Calculated values of density of states near the Fermi level, density and volume per atom for crystals that contain germanium

This table collects calculated values of density of states near the Fermi level, density and volume per atom for 7 crystals that contain germanium. The calculations used PBEsol as implemented in CP2K.

| crystal | DOS within 0.2 eV of the Fermi level (states/eV per atom) | density (g/cm³) | volume per atom (Å³) |
|---|---|---|---|
| Pt4GePb (P-6m2) | 0.606 | 17.363 | 16.9 |
| ZrPtGe2 (P4/nmm) | 0.499 | 10.364 | 17.3 |
| Ti2TaGe6 (C222) | 0.348 | 8.215 | 16.0 |
| CaPd2Ge2 (I4/mmm) | 0.518 | 6.996 | 18.9 |
| GeSn3Pb4 (Cm) | 0.202 | 6.803 | 38.4 |
| Ge2SnPb (P-4m2) | 0.127 | 6.214 | 31.5 |
| Si3GeSn2 (Imm2) | 0.154 | 4.282 | 25.5 |

The density ranges from 4.282 g/cm³ for Si3GeSn2 to 17.363 g/cm³ for Pt4GePb. Where the density is higher, the density of states near the Fermi level is usually higher too. Compare ZrPtGe2 with CaPd2Ge2. The density is 10.364 g/cm³ for ZrPtGe2 and 6.996 g/cm³ for CaPd2Ge2. The density of states near the Fermi level, however, is 0.499 states/eV per atom for ZrPtGe2 and 0.518 states/eV per atom for CaPd2Ge2, so it is lower for ZrPtGe2. For the 3 crystals that contain tin, the mean density is 5.766 g/cm³. It is 10.735 g/cm³ for all other crystals.